**Elemental crystals: mean nearest-neighbour distance and electron–phonon coupling constant**

The mean nearest-neighbour distance and electron–phonon coupling constant of 17 elemental crystals were calculated with the unnamed plane-wave code at the PBEsol level and are collected in the table.

```
crystal	structure	mean nearest-neighbour distance (Å)	electron–phonon coupling λ
Pd	R-3m	2.7290	0.40
Rh	P6_3/mmc	2.6733	0.40
W	bcc	2.7323	0.30
Lu	hcp	3.3350	0.57
Ti	fcc	2.8684	1.19
Hf	fcc	3.1255	1.09
Zr	fcc	3.1569	1.28
Ca	hcp	3.8492	0.08
Lu	R-3m	3.3393	0.50
Na	C2/m	3.6831	0.19
Re	fcc	2.7439	0.85
V	bcc	2.5628	1.58
Na	hcp	3.7117	0.19
Y	P6_3/mmc	3.5028	0.56
Ag	hcp	2.8501	0.14
Al	hcp	2.8402	0.48
Cu	fcc	2.5189	0.12
```

At the top end, V reaches an electron–phonon coupling constant of 1.58, and at the bottom end Ca has 0.08. The mean nearest-neighbour distance and the electron–phonon coupling constant do not appear to be related here in any clear way. For V and Cu the mean nearest-neighbour distance is almost equal (2.5628 Å, 2.5189 Å), whereas the electron–phonon coupling constant is 1.58 for one and 0.12 for the other.